## Calculated formation energy and volume per atom of crystals that contain carbon

For 9 crystals that contain carbon, formation energy and volume per atom were calculated with PBE using VASP. The results are given below.

```
crystal   structure  formation energy (eV/atom)  volume per atom (Å³)
SnC              Cm                       0.859                 18.67
Hf5Al2C3       R-3m                      −0.806                 15.91
PrCoNi3C     P6/mmm                      −0.086                 12.87
NdCo4C       P6/mmm                      −0.083                 12.48
V6Ni6C        Fd-3m                      −0.189                 11.57
YNi2B2C      I4/mmm                      −0.538                 10.89
Nb3Ni4C7       Cmcm                       0.484                  9.57
TbCrC4         Pbam                       0.460                  9.52
ZrNi3C4      P6_3/m                       0.516                  9.34
```

Formation energy and volume per atom show no consistent connection in these data. SnC has the highest formation energy, at 0.859 eV/atom. Hf5Al2C3 has the lowest, at −0.806 eV/atom.